Oxygen vacancies with their computed outward shift of the neighbours and gap between filled and empty levels

For 9 oxygen vacancies, the table gives the outward shift of the neighbours and gap between filled and empty levels. These are calculated values, obtained with PBEsol in VASP.

| crystal | crystal structure | defect | mean outward shift of neighbours (Å) | gap between filled and empty levels (eV) |
|---|---|---|---|---|
| Mg2GeO4 | spinel | O vacancy, cell of 27 atoms | -0.16 | 2.091 |
| Hf3TiO8 | P-43m | O vacancy (4-fold site), cell of 23 atoms | -0.15 | 0.728 |
| CsSbP2O8 | P-3 | O vacancy (4-fold site), cell of 35 atoms | -0.12 | 2.590 |
| In2O3 | R-3c | O vacancy, cell of 29 atoms | -0.07 | 0.091 |
| Hf2SiSnO8 | Immm | O vacancy (next to 2 Hf and 1 Sn), cell of 35 atoms | -0.06 | 1.847 |
| YTaO4 | I-4m2 | O vacancy (next to 1 Ta and 2 Y), cell of 29 atoms | -0.03 | 0.000 |
| Zr2HfTiO8 | I-4 | O vacancy (3-fold site), cell of 23 atoms | -0.03 | 0.487 |
| ZrTiPb2O6 | Amm2 | O vacancy (next to 2 Zr), cell of 29 atoms | 0.04 | 0.513 |
| Y2TeO2 | I4/mmm | O vacancy, cell of 24 atoms | 0.04 | 0.060 |

Crystals with a larger outward shift of the neighbours tend to have a smaller gap between filled and empty levels, though the trend has exceptions. A case that breaks the pattern is the O vacancy in ZrTiPb2O6. Its outward shift of the neighbours of 0.04 Å is larger than the -0.07 Å of the O vacancy in In2O3, and yet its gap between filled and empty levels, at 0.513 eV, is larger than the 0.091 eV of the O vacancy in In2O3.